The volume per atom, formation energy and band gap on the k-point mesh given here for 19 crystals of space group C2/m are results of PBE+U calculations run in VASP. A gap below 0.1 eV counts as zero.

```
crystal       volume per atom (Å³)  formation energy (eV/atom)  gap on the k-point mesh (eV)
Pr2Eu2Mg7Ge6                  23.8                      -0.531                          0.00
CsCoTe2O8                     21.0                      -1.364                          1.40
Fe2NiBi3O9                    12.6                      -1.524                          0.00
RbNa7Fe2O6                    16.7                      -1.544                          1.15
Na4Fe3O6                      14.7                      -1.592                          0.95
Li2Co2TeO6                    10.9                      -1.727                          1.51
Rb2Mn8O17                     13.2                      -1.752                          0.00
Mn4Sn2O9F2                    11.9                      -1.813                          0.00
V2FeNiO8                      11.9                      -1.863                          0.00
Li2Mn2BiO6                    12.5                      -1.903                          0.30
Li3NbNi4O8                     9.5                      -1.931                          2.14
CsVAs2O8                      17.5                      -1.934                          1.22
CaV4Fe3O12                    10.5                      -2.282                          0.75
CaVPbO5                       14.3                      -2.376                          0.40
Na2Nb4Co2O13                  13.9                      -2.601                          1.87
Rb2Nb4Ni2O13                  14.5                      -2.615                          2.15
MnFe2F9                       14.9                      -2.678                          1.30
RbKMnF5                       17.0                      -2.969                          0.87
SrV2F8                        11.6                      -3.404                          2.49
```

The values of volume per atom span from 23.8 Å³ for Pr2Eu2Mg7Ge6 down to 9.5 Å³ for Li3NbNi4O8. In this set, the formation energy does not follow the volume per atom in any clear way. Crystals that contain lithium, 3 in number, have a mean volume per atom of 11.0 Å³, while the rest average 15.0 Å³. Although RbNa7Fe2O6 and RbKMnF5 are close in volume per atom (16.7 Å³ against 17.0 Å³), their formation energies are -1.544 eV/atom and -2.969 eV/atom.